# Net spin moment per atom and density of states near the Fermi level for films that contain cobalt

The table lists the net spin moment per atom and density of states near the Fermi level of 7 films that contain cobalt, calculated with WC in FLEUR MaX-R8.1. All calculations start from structures relaxed with PBE.

```
crystal        crystal structure                     film  net moment per atom (μB)  DOS within 0.2 eV of the Fermi level (states/eV per atom)
LiCoO2(110)               P4/mmm                    8.3 Å                      0.58                                                        0.5
CoSi(110)                      –  10 Å, Co at the surface                      0.20                                                        0.6
AlCo(100)                      –   8 Å, Al at the surface                      0.30                                                        1.0
Al2GaCo3(100)                  –   8 Å, Ga at the surface                      0.36                                                        1.1
CoPd(11-20)                 R-3m                    8.0 Å                      1.14                                                        1.3
Co2PdPt(110)                Pmmm                    8.7 Å                      1.16                                                        1.3
CoIr(11-20)                 R-3m                    8.0 Å                      0.91                                                        1.5
```

- The density of states near the Fermi level is highest for CoIr(11-20) and lowest for LiCoO2(110), with values of 1.5 states/eV per atom and 0.5 states/eV per atom.
- Crystals with a higher density of states near the Fermi level mostly have a larger net spin moment per atom as well.
- An exception appears with AlCo(100), whose density of states near the Fermi level of 1.0 states/eV per atom exceeds that of LiCoO2(110) (0.5 states/eV per atom). Its net spin moment per atom, 0.30 μB, is nevertheless smaller than that of LiCoO2(110), 0.58 μB.